### Results for crystals that contain copper: bulk modulus and shear modulus

Each of the 9 crystals that contain copper below is given with its bulk modulus and shear modulus. These were calculated with PET-MAD-S 1.6 in UPET 0.3.1.

| crystal | structure | bulk modulus (GPa) | shear modulus (GPa) |
|---|---|---|---|
| AlCuSeS | R3m | 60.38 | 28.80 |
| LiIn2Cu3 | P-3m1 | 64.31 | 12.93 |
| GaCuS2 | P3m1 | 75.30 | 30.91 |
| CuAg5Ge2 | Pm | 93.62 | 17.00 |
| AlCuAg4 | Pm | 94.26 | 24.07 |
| Al5Cu | Cmmm | 98.16 | 47.55 |
| AlCuAg2 | Pmm2 | 108.02 | 36.75 |
| Cu3Ag | Cu3Au type | 121.84 | 45.09 |
| GaCuW2O8 | P2 | 159.82 | 50.12 |

GaCuW2O8 has the highest shear modulus in the table, 50.12 GPa. LiIn2Cu3 has the lowest shear modulus, 12.93 GPa. Where the bulk modulus is higher, the shear modulus is mostly higher as well. An exception is CuAg5Ge2. It has a higher bulk modulus than AlCuSeS (93.62 GPa and 60.38 GPa), yet a lower shear modulus (17.00 GPa and 28.80 GPa).